The table below collects the outward shift of the neighbours and maximum shift of a host atom for 8 titanium vacancies. Every value comes from a GFN1-xTB calculation carried out in tblite.

```
crystal  crystal structure                                                                  defect  mean outward shift of neighbours (Å)  max. shift of a host atom (Å)
HfTi4N5               C2/m                              Ti vacancy (site 2 of 2), cell of 29 atoms                                 0.117                            0.2
TiN                 I4/mmm  Ti vacancy, +0.75% biaxial strain in the (001) plane, cell of 53 atoms                                 0.108                            0.1
Ti3CN2                Immm                              Ti vacancy (site 1 of 2), cell of 29 atoms                                 0.106                            0.1
TiC                   R-3m     Ti vacancy, +3% biaxial strain in the (111) plane, cell of 31 atoms                                 0.084                            0.1
Ti                     hcp                                            Ti vacancy, cell of 35 atoms                                −0.006                            0.0
Ti5C2N3               C2/m                              Ti vacancy (site 1 of 3), cell of 29 atoms                                 0.107                            0.1
ZrTi5N6               C2/m                              Ti vacancy (site 2 of 3), cell of 35 atoms                                 0.116                            0.2
Ti3AlO6                 R3                              Ti vacancy (site 1 of 3), cell of 39 atoms                                 0.172                            0.3
```

The outward shifts of the neighbours and maximum shifts of a host atom in the table broadly rise together, so that a crystal with a larger outward shift of the neighbours usually also has a larger maximum shift of a host atom. The outward shift of the neighbours ranges from −0.006 Å for the Ti vacancy in Ti up to 0.172 Å for the Ti vacancy in Ti3AlO6.